# Mean nearest-neighbour distance and density: results for crystals that contain bismuth

We ran PET-MAD-S 1.6 calculations in UPET 0.3.1 for 14 crystals that contain bismuth. The table shows the resulting mean nearest-neighbour distance and density.

```
crystal,mean nearest-neighbour distance (Å),density (g/cm³)
AgAuPdBi (R-3m),2.913,13.3
InAu2Bi (P-6m2),2.852,12.5
CuAg5Bi2 (Pm),2.844,10.6
Ni2BiAs (P-6m2),2.482,10.0
AlInBi2 (R-3m),3.008,8.2
Ba2TaBiO6 (Fm-3m),2.230,8.0
LiBiO3 (R-3c),1.942,7.4
Cu3BiP (P-6m2),2.296,7.3
TaBiSe4 (I4_1/a),2.517,7.1
Ga3Bi2As (Imm2),2.567,6.8
Cd2BiCl (P-6m2),2.906,6.1
Cs3Bi (P6_3/mmc),3.958,4.7
Al2BiP (R3m),2.478,4.7
Cd2BiAsS6 (P312),2.508,4.6
```

The density is highest for AgAuPdBi, with 13.3 g/cm³, and lowest for Cd2BiAsS6, with 4.6 g/cm³. Sorted by mean nearest-neighbour distance, the crystals show no clear pattern in density.